The table below lists the effective electron mass and band gap of 6 crystals with the cubic perovskite structure, calculated with LDA in Elk 10.4.9. These values refer to structures relaxed beforehand with PBEsol. The mean atomic mass follows from the formula alone and was not calculated.

| crystal | mean atomic mass (u) | electron mass (mₑ) | band gap (eV) |
|---|---|---|---|
| CsCaF3 | 46 | 0.437 | 6.917 |
| BaZrO3 | 55 | 0.483 | 3.135 |
| CsSrF3 | 56 | 0.449 | 6.108 |
| CsCdF3 | 60 | 0.392 | 3.080 |
| SrHfS3 | 72 | 0.200 | 0.446 |
| CsPbF3 | 79 | 0.408 | 2.553 |

Crystals with a larger effective electron mass tend to have a larger band gap as well, although the trend is not strict. This does not hold for BaZrO3 and CsCaF3. Although the effective electron mass of BaZrO3 is larger (0.483 mₑ compared with 0.437 mₑ), its band gap is smaller (3.135 eV compared with 6.917 eV). The largest effective electron mass in the table belongs to BaZrO3 (0.483 mₑ), and the smallest to SrHfS3 (0.200 mₑ).